Computed Grüneisen parameter and band gap for a set of crystals that contain iron

Listed: Grüneisen parameter and band gap of 18 crystals that contain iron. All values were calculated with PBEsol in VASP.

| crystal | structure | Grüneisen parameter at 300 K | band gap (eV) |
|---|---|---|---|
| FeTe2 | Pnnm | 1.591 | 0.0 |
| HfFeSi | Pnma | 1.473 | 0.0 |
| BaFe2P2 | I4/mmm | 1.194 | 0.0 |
| ZrFe2Si2 | I4/mmm | 1.537 | 0.0 |
| Zr2Fe | I4/mcm | 1.159 | 0.0 |
| VGaFe2 | Heusler | 1.829 | 0.0 |
| Ti4FeRe3 | Im-3m | 1.670 | 0.0 |
| FeTe2 | Pa-3 | 1.615 | 0.0 |
| BaFe2As2 | I4/mmm | 1.213 | 0.0 |
| NbAlFe2 | Heusler | 1.577 | 0.2 |
| NbVFe2Sb2 | P-4m2 | 1.656 | 0.2 |
| FeSe2 | Pnnm | 1.513 | 0.3 |
| Fe2Se3S | Pm | 1.507 | 0.4 |
| Nb4Fe3RuSb4 | P-43m | 1.628 | 0.4 |
| Nb2Fe2SbAs | P-4m2 | 1.627 | 0.4 |
| Fe2SeS3 | Pm | 1.476 | 0.6 |
| FeS2 | Pnnm | 1.457 | 0.9 |
| Sr2FeH6 | Fm-3m | 1.317 | 1.2 |

No tendency linking the Grüneisen parameter to the band gap can be made out from these values. FeS2 1.457, FeSe2 1.513, FeTe2 (Pnnm) 1.591: one element moves down its group of the periodic table, and the Grüneisen parameter increases each time. Of all entries, the Grüneisen parameter is largest for VGaFe2, at 1.829, and smallest for Zr2Fe, at 1.159.

Whether each of these crystals can actually be made is not established by such calculations, and some are known only on paper.